# Band gap, density and volume per atom for a set of crystals of three elements

This entry covers 6 crystals of three elements. Their band gap, density and volume per atom were calculated with N12-SX, using VASP. The mean atomic mass is not a calculated result. It follows from the formula.

```
crystal          structure  mean atomic mass (u)  band gap (eV)  density (g/cm³)  volume per atom (Å³)
TiSnO4              I4_1md                  38.4            3.5             5.68                 11.23
BaSnO3    cubic perovskite                  60.8            2.7             7.14                 14.15
CuInS2               I-42d                  60.6            1.4             4.72                 21.32
HgPbSe2              P-4m2                 141.4            0.8             6.78                 34.65
Al4Ni3Rh            P4/mmm                  48.4            0.0             6.61                 12.14
Al4Ni3Ru            P4/mmm                  48.1            0.0             6.58                 12.14
```

Sorting by volume per atom roughly sorts by mean atomic mass in the same direction. The match is not exact. CuInS2 and BaSnO3 do not fit the tendency. The volume per atom is 21.32 Å³ for CuInS2 and 14.15 Å³ for BaSnO3. The mean atomic mass is 60.6 u for CuInS2 and 60.8 u for BaSnO3, so the mean atomic mass of CuInS2 is lower. HgPbSe2 has the largest volume per atom in the table, at 34.65 Å³. TiSnO4 has the smallest, at 11.23 Å³.